For 8 films that contain manganese, the density of states near the Fermi level and maximum atomic spin moment were computed with LDA (VWN) using FLEUR, and the results are given in the table. For the relaxation of the structures, which was done first, PBEsol was used.

| crystal | crystal structure | film | DOS within 0.2 eV of the Fermi level (states/eV per atom) | max. spin moment of an atom (μB) |
|---|---|---|---|---|
| NbMnP(010) | Pnma | 7.1 Å | 0.950 | 2.5 |
| MnRh2Re(110) | – | 8 Å, Re at the surface | 1.337 | 2.5 |
| MnFeNi2(001) | – | 9 Å, Mn at the surface | 1.166 | 3.1 |
| MnZn(110) | CsCl type | 10.4 Å | 0.850 | 3.2 |
| MnRh(110) | – | 8 Å, Mn at the surface | 1.116 | 3.6 |
| MnS(001) | rock salt | 14.9 Å | 0.654 | 3.9 |
| MnPd(110) | CsCl type | 17.4 Å | 0.545 | 4.0 |
| Li2Mn(0001) | – | 15 Å, Mn at the surface | 0.778 | 4.0 |

Across the table, the density of states near the Fermi level is usually lower where the maximum atomic spin moment is larger. Against this tendency, the density of states near the Fermi level of MnFeNi2(001) is higher than that of NbMnP(010), 1.166 states/eV per atom as opposed to 0.950 states/eV per atom, even though MnFeNi2(001) has the larger maximum atomic spin moment of the two (3.1 μB as opposed to 2.5 μB).